Calculated band gaps for crystals of space group R-3

Below are the calculated band gaps of 7 crystals of space group R-3. The calculations used LDA as implemented in CP2K 2026.2. The crystal structures used here had been relaxed beforehand with rev-vdW-DF2. The mean atomic mass is not a result of the calculations, but follows directly from the chemical formula.

\begin{tabular}{lrr}
\hline
crystal & band gap (eV) & mean atomic mass (u) \\
\hline
CrBr3 & 1.14 & 72.93 \\
MnPSe3 & 0.78 & 64.56 \\
MoSn2S6 & 0.00 & 58.41 \\
MnCl3 & 0.00 & 40.32 \\
CrCl3 & 1.41 & 39.59 \\
TiCl3 & 0.00 & 38.55 \\
TiGeO3 & 1.15 & 33.70 \\
\hline
\end{tabular}

The band gap and the mean atomic mass vary largely independently of one another across the table. For CrBr3 and TiGeO3, the band gap is nearly equal (1.14 eV against 1.15 eV), whereas the mean atomic mass differs markedly (72.93 u against 33.70 u). As is common for LDA, the calculated band gaps are usually below the measured values.